## Table of mean nearest-neighbour distance and surface energy for films with (101) faces

The table lists the mean nearest-neighbour distance and surface energy of 9 films with (101) faces, calculated with MACE-MPA-0 in MACE 0.3.16.

```
crystal        crystal structure    film  mean nearest-neighbour distance (Å)  surface energy (J/m²)
GeO2(101)                 rutile   9.7 Å                                1.830                   1.41
CoNiSi4(101)              P4/mmm  12.4 Å                                2.304                   1.34
Ce2BiO2(101)              I4/mmm   7.6 Å                                2.459                   0.73
LaFeSi(101)               P4/nmm  10.5 Å                                2.473                   1.14
Zr2Fe(101)                I4/mcm   8.3 Å                                2.570                   1.80
CsFe2As2(101)             I4/mmm   7.2 Å                                2.605                   0.53
FePt(101)                 P4/mmm   8.7 Å                                2.643                   1.72
Zr2Si(101)                I4/mcm   6.2 Å                                2.704                   1.85
TiSb2(101)                I4/mcm   8.7 Å                                2.808                   0.80
```

Sorting by surface energy gives no consistent order in mean nearest-neighbour distance. No crystal in the table exceeds the mean nearest-neighbour distance of TiSb2(101), which is 2.808 Å. None falls below that of GeO2(101), which is 1.830 Å.